This page collects 11 crystals that contain aluminium together with their volume per atom, density of states near the Fermi level, density and formation energy, which we calculated with PW91 using VASP 6.6.1.

| crystal | volume per atom (Å³) | DOS within 0.2 eV of the Fermi level (states/eV per atom) | density (g/cm³) | formation energy (eV/atom) |
|---|---|---|---|---|
| LaAlGe (P4/nmm) | 23.251 | 0.729 | 5.68 | -0.5091 |
| CaAl2GaAs (P3m1) | 22.261 | 0.205 | 3.56 | -0.4358 |
| Nb2Al (P6_3/mmc) | 17.322 | 0.766 | 6.80 | -0.1968 |
| AlPd2Si2 (P-3m1) | 16.032 | 0.417 | 6.13 | -0.3405 |
| AlMo (R-3m) | 15.713 | 0.666 | 6.50 | -0.0205 |
| TaAl2Rh (P4/mmm) | 15.440 | 0.535 | 9.08 | -0.4685 |
| ZrAlCu2 (Heusler) | 15.293 | 0.324 | 6.66 | -0.3670 |
| TiAl2Ru3 (P-3m1) | 13.946 | 0.619 | 8.04 | -0.7280 |
| Al3Ni2Cu (P4mm) | 12.780 | 0.357 | 5.67 | -0.4280 |
| AlCo2Mo (P4/mmm) | 12.605 | 1.209 | 7.93 | -0.1585 |
| AlCo2Si2 (P-3m1) | 12.415 | 0.301 | 5.38 | -0.5381 |

In this table the density and the volume per atom show no clear relation to each other. To get the density, we divide the mean atomic mass by the volume per atom. If the mass is given in u and the volume in Å³, a factor of 1.6605 converts the result to g/cm³. Although the density of LaAlGe (5.68 g/cm³) is almost equal to that of Al3Ni2Cu (5.67 g/cm³), the two crystals differ markedly in volume per atom: 23.251 Å³ against 12.780 Å³. LaAlGe shows the largest volume per atom in this set, 23.251 Å³, and AlCo2Si2 the smallest, 12.415 Å³. Measured volumes are usually slightly smaller than those from PW91, so the calculated densities tend to be slightly too low.